For this table we calculated the Young's modulus and volume per atom of 18 crystals that contain molybdenum, using PET-MAD-S 1.6 as implemented in UPET 0.3.1.

| crystal | structure | Young's modulus (GPa) | volume per atom (Å³) |
|---|---|---|---|
| NbMoN2 | Pnnm | 470 | 10.42 |
| HfTiMo2N4 | P2/m | 424 | 10.44 |
| TaMoC2 | P4/mmm | 317 | 10.74 |
| Ta4MoC5 | R-3m | 357 | 10.95 |
| HfMoN2 | Pnnm | 432 | 11.00 |
| Mo4C3 | Cmmm | 387 | 11.09 |
| Ta2MoCN2 | Amm2 | 421 | 11.41 |
| Ti2MoSiC2 | P6_3mc | 279 | 11.95 |
| MoSi2 | I4/mmm | 414 | 13.29 |
| TaW2MoSi8 | P2/m | 375 | 13.55 |
| W2MoO9 | P-3m1 | 294 | 13.65 |
| Sr4RuMoO8 | Cmmm | 190 | 13.80 |
| MoP | I4_1md | 279 | 14.46 |
| WMo2O9 | Cmmm | 267 | 14.89 |
| ZrMoSi3Ge | Amm2 | 246 | 15.09 |
| VMoGe4 | P2_1/m | 267 | 15.32 |
| TaWMo2As6 | Cm | 169 | 18.13 |
| W2MoS3O6 | Cmmm | 191 | 18.15 |

The largest volume per atom in this set belongs to W2MoS3O6 (18.15 Å³). The smallest belongs to NbMoN2 (10.42 Å³). On the whole, Young's modulus and volume per atom move in opposite directions here: a higher Young's modulus usually comes with a smaller volume per atom.

The trend does not hold for Ta2MoCN2 and TaMoC2. Ta2MoCN2 has a higher Young's modulus than TaMoC2 (421 GPa and 317 GPa). Its volume per atom of 11.41 Å³ is still larger than the 10.74 Å³ of TaMoC2. For Sr4RuMoO8 and W2MoS3O6 the Young's modulus is almost the same (190 GPa versus 191 GPa), yet the volume per atom of Sr4RuMoO8 is 13.80 Å³ and that of W2MoS3O6 is 18.15 Å³. The 5 crystals that contain tungsten have a mean volume per atom of 15.67 Å³. The others average 12.30 Å³.